Ionisation energy, minimum direct gap and electron affinity of films that contain sulfur

What we had here were 14 films that contain sulfur, and for each of them we calculated the ionisation energy, minimum direct gap and electron affinity with LAK, using VASP 6.6.1. We did not relax the structures in these runs. That had been done beforehand with PBEsol.

| crystal | crystal structure | film | ionisation energy (eV) | minimum direct gap (eV) | electron affinity (eV) |
|---|---|---|---|---|---|
| PbS(001) | rock salt | 11.8 Å | 4.56 | 1.89 | 2.7 |
| Pb3SeS2(110) | I4/mmm | 11.9 Å | 4.46 | 1.66 | 2.8 |
| KCu3S2(100) | C2/m | 13.2 Å | 3.40 | 0.68 | 2.9 |
| ZnCdSeS(11-20) | P3m1 | 8.1 Å | 6.35 | 2.68 | 3.7 |
| Cd5Te2S3(110) | – | 10 Å, Te at the surface | 5.06 | 1.37 | 3.7 |
| Zn3HgS4(010) | Cm | 9.6 Å | 6.26 | 2.50 | 3.8 |
| Cd2SeS(11-20) | P3m1 | 6.3 Å | 6.25 | 2.44 | 3.8 |
| GeS(11-20) | R3m | 22.6 Å | 4.53 | 0.81 | 3.8 |
| AgBi2S3Cl(010) | P2_1/m | 9.9 Å | 5.38 | 1.61 | 3.9 |
| Sn3Se2S(10-10) | P-3m1 | 10.8 Å | 4.42 | 0.47 | 3.9 |
| Mg2ZnCdS4(11-20) | R-3m | 9.2 Å | 5.36 | 1.47 | 4.0 |
| Ag2GeS3(100) | Cmc2_1 | 11.7 Å | 5.86 | 1.71 | 4.2 |
| CdS(001) | rock salt | 8.1 Å | 5.32 | 2.23 | 4.6 |
| Ge3S2O4(101) | – | 7 Å, S at the surface | 6.63 | 1.65 | 5.0 |

ZnCdSeS(11-20) stood out with the largest minimum direct gap of the set, 2.68 eV, and Sn3Se2S(10-10) with the smallest minimum direct gap, 0.47 eV. We saw ionisation energy follow minimum direct gap in the main, so that a larger minimum direct gap usually went with a higher ionisation energy. One exception was PbS(001) against AgBi2S3Cl(010). PbS(001) had the larger minimum direct gap (1.89 eV against 1.61 eV), yet its ionisation energy was lower, 4.56 eV against 5.38 eV. We grouped together the 3 crystals that contain zinc. Their minimum direct gap averaged 2.22 eV, while the other crystals averaged 1.50 eV.